This page lists the mean nearest-neighbour distance, density and formation energy of 12 crystals of three elements. I calculated all values with LDA in VASP.

```
crystal    structure  mean nearest-neighbour distance (Å)  density (g/cm³)  formation energy (eV/atom)
HfWSi4          F222                                2.529             9.17                       -0.46
FeNiB2          Amm2                                1.940             7.47                       -0.43
ZrTiO4          Pmmn                                1.979             5.56                       -3.57
VCoO4           Cmmm                                1.842             5.50                       -2.13
Sc2VN3         P-3m1                                2.126             5.14                       -2.03
TaSi5C6         P3m1                                1.899             5.02                       -0.10
TiVO4         P2_1/c                                1.890             4.62                       -3.08
Zr2SeS3         P3m1                                2.556             4.55                       -1.60
Si3Ge4Sn        Amm2                                2.417             4.51                        0.06
TiSiO4          Cmmm                                1.813             4.34                       -3.26
MgSiN2         I-42d                                1.828             3.21                       -1.49
Cs4Ba5Na3       Amm2                                4.074             2.97                        0.13
```

Density ranges from 2.97 g/cm³ for Cs4Ba5Na3 up to 9.17 g/cm³ for HfWSi4. Between density and formation energy there is no clear pattern in this table. The density hardly separates Zr2SeS3 (4.55 g/cm³) from Si3Ge4Sn (4.51 g/cm³). The formation energy does: -1.60 eV/atom against 0.06 eV/atom.